I used MACE with MACE-MPA-0 to calculate the maximum zone-centre phonon frequency without LO shift, volume per atom and Young's modulus for 8 crystals of space group P3m1. The table gives the values I obtained.

\begin{tabular}{lrrr}
\hline
crystal & max. phonon at Γ, no LO shift (cm⁻¹) & volume per atom (Å³) & Young's modulus (GPa) \\
\hline
Cd5HgTe6 & 145.4 & 36.877 & 31.89 \\
Hg6TeSe3S2 & 226.6 & 30.781 & 35.64 \\
MnFe2NiGe2 & 251.6 & 12.274 & 141.13 \\
CaZn5CdCo5 & 295.7 & 15.134 & 104.12 \\
CdCu3O4 & 480.2 & 12.796 & 40.40 \\
BeCd3Se2S2 & 509.0 & 24.852 & 48.42 \\
CrMoN2 & 587.5 & 9.270 & 444.45 \\
Hf2TiC2N & 608.9 & 11.578 & 450.26 \\
\hline
\end{tabular}

When I compared the Young's modulus with the maximum zone-centre phonon frequency without LO shift, a higher Young's modulus was most of the time linked to a higher maximum zone-centre phonon frequency without LO shift. I noticed at least one case that does not fit. With 141.13 GPa, the Young's modulus of MnFe2NiGe2 is higher than the 40.40 GPa of CdCu3O4, but the maximum zone-centre phonon frequency without LO shift of MnFe2NiGe2 is lower, at 251.6 cm⁻¹ against 480.2 cm⁻¹. I found the highest maximum zone-centre phonon frequency without LO shift for Hf2TiC2N, at 608.9 cm⁻¹, while the lowest belongs to Cd5HgTe6, at 145.4 cm⁻¹.